**Crystals of space group I4/mmm: Fermi velocity and density of states near the Fermi level**

The table contains 17 crystals of space group I4/mmm together with their Fermi velocity and density of states near the Fermi level, which were calculated with LDA in FLEUR. For the geometry, structures that had previously been relaxed with r2SCAN were used. The mean atomic mass in the table was not a result of the calculations but followed directly from the formula of each crystal.

```
crystal  mean atomic mass (u)  mean Fermi velocity (×10⁵ m/s)  DOS within 0.2 eV of the Fermi level (states/eV per atom)
AlNi2                   48.12                             3.8                                                      0.629
Ti2Cu                   53.09                             3.2                                                      0.648
Ti2Pd                   67.38                             4.1                                                      0.655
Cr2In                   72.94                             2.8                                                      0.927
InNi2Cu                 73.94                             6.6                                                      0.364
Zr2Zn                   82.61                             3.2                                                      1.118
Zr2Ag                   96.77                             4.1                                                      0.645
InSe                    96.90                             3.9                                                      0.304
Pd2Mo                  102.93                             2.0                                                      0.902
Cu2AgAu                107.98                            11.0                                                      0.294
TaGe2                  108.74                             7.8                                                      0.282
TaPd2                  131.26                             4.0                                                      0.531
Pd2W                   132.23                             1.9                                                      0.709
Pt2Si                  139.41                            10.4                                                      0.254
Pt2Ge                  154.26                            10.2                                                      0.271
Pt2Sn                  169.62                            10.3                                                      0.353
HfAu2                  190.81                             3.1                                                      0.506
```

At the top end, the Fermi velocity of Cu2AgAu was 11.0 ×10⁵ m/s. At the bottom end was Pd2W, with a Fermi velocity of 1.9 ×10⁵ m/s. Crystals with a higher density of states near the Fermi level tended to have a lower Fermi velocity. The trend was broken by Ti2Pd and HfAu2: although the density of states near the Fermi level of Ti2Pd (0.655 states/eV per atom) was higher than that of HfAu2 (0.506 states/eV per atom), its Fermi velocity (4.1 ×10⁵ m/s) was higher than that of HfAu2 (3.1 ×10⁵ m/s).